**Table of distance to the site's neighbours, maximum gap near the Fermi level and change in volume per atom: point defects in crystals that contain germanium**

For 16 point defects in crystals that contain germanium, the table shows distance to the site's neighbours, maximum gap near the Fermi level and change in volume per atom. These are results of r2SCAN calculations run in VASP.

| crystal | crystal structure | defect | mean distance to neighbours (Å) | max. gap near the Fermi level (eV) | change in volume (%) |
|---|---|---|---|---|---|
| CsGeI3 | R3m | 16.7% S | 2.3329 | 0.82 | -10.018 |
| Si5Ge6Sn | P3m1 | B-doped, cell of 48 atoms | 2.1798 | 0.31 | -1.772 |
| Si4Ge3 | Cm | 12.5% P | 2.3727 | 0.49 | -0.738 |
| Si10GeSn | Cm | 3.33% P | 2.3537 | 0.23 | -0.532 |
| SiGe5C6 | P31m | 6.67% Al | 2.0002 | 0.71 | 0.147 |
| GeTe | R3m | Cd-doped, cell of 32 atoms | 3.0845 | 0.34 | 0.298 |
| Si3Ge4Sn3 | Cm | Al-doped, cell of 30 atoms | 2.5788 | 0.27 | 0.598 |
| SiGe3 | Cm | Al-doped, cell of 24 atoms | 2.4386 | 0.44 | 0.667 |
| SiGe | P-3m1 | Al-doped, cell of 32 atoms | 2.4327 | 0.41 | 0.744 |
| Si2Ge | P3m1 | Al-doped, cell of 24 atoms | 2.4342 | 0.62 | 1.192 |
| Si5Ge7 | P3m1 | In-doped, cell of 36 atoms | 2.5522 | 0.55 | 1.670 |
| TiGeO4 | Cmmm | 12.5% N | 1.9859 | 1.45 | 2.267 |
| Ge3N4 | Fd-3m | Au-doped, cell of 28 atoms | 2.1125 | 1.36 | 2.462 |
| GeC | zinc blende | 6.25% P | 2.2672 | 1.28 | 3.535 |
| Si3GeO8 | C2 | Sn-doped, cell of 24 atoms | 1.9242 | 4.66 | 4.541 |
| SiGe4SnN8 | Pm | 12.5% S | 2.3728 | 1.18 | 11.435 |

A larger maximum gap near the Fermi level tends to go with a larger change in volume per atom, though not in every case. CsGeI3 with 16.7% S and Al-doped Si3Ge4Sn3 are an exception. The maximum gap near the Fermi level of CsGeI3 with 16.7% S, 0.82 eV, exceeds that of Al-doped Si3Ge4Sn3, 0.27 eV, yet the change in volume per atom of CsGeI3 with 16.7% S is smaller: -10.018 % against 0.598 %. SiGe5C6 with 6.67% Al and Al-doped SiGe give one more counter-example. With the larger maximum gap near the Fermi level of the two, 0.71 eV against 0.41 eV, SiGe5C6 with 6.67% Al still has the smaller change in volume per atom: 0.147 % against 0.744 %.